# Table of work function and density of states near the Fermi level for films with (111) faces

Listed below are 11 films with (111) faces. For each, the work function and density of states near the Fermi level were calculated with PBE, using VASP. A prior relaxation with PBEsol provided the structures for these calculations.

```
crystal        crystal structure                    film  work function (eV)  DOS within 0.2 eV of the Fermi level (states/eV per atom)
Sc3In(111)            Cu3Au type                  10.3 Å                3.75                                                      1.786
Ta(111)                      bcc                   8.5 Å                3.77                                                      1.252
Mo(111)                      bcc                   9.9 Å                4.01                                                      0.737
W(111)                     Pm-3n                   5.5 Å                4.35                                                      1.069
ScIr3(111)            Cu3Au type                  11.2 Å                4.50                                                      1.032
Mn3Ge(111)            Cu3Au type                   6.2 Å                4.55                                                      1.291
Fe3Ge(111)            Cu3Au type                   4.1 Å                4.69                                                      1.031
FeNi3(111)            Cu3Au type                   8.1 Å                5.05                                                      0.826
CoSi2(111)              fluorite                   6.1 Å                5.14                                                      0.553
Rb2SbCl6(111)              Fm-3m                  17.5 Å                5.18                                                      0.365
MnPt3(111)                     –  9 Å, Mn at the surface                5.20                                                      0.961
```

The work function ranges from 3.75 eV for Sc3In(111) to 5.20 eV for MnPt3(111). Crystals with a larger work function mostly have a lower density of states near the Fermi level. This is a tendency, and exceptions occur. Mn3Ge(111) and Mo(111) form an exception. The work function of Mn3Ge(111) is 4.55 eV, against 4.01 eV for Mo(111). The density of states near the Fermi level of Mn3Ge(111) is 1.291 states/eV per atom, which is higher than the 0.737 states/eV per atom of Mo(111). The work function is almost equal for Rb2SbCl6(111) (5.18 eV) and MnPt3(111) (5.20 eV). The density of states near the Fermi level is 0.365 states/eV per atom for Rb2SbCl6(111) and 0.961 states/eV per atom for MnPt3(111).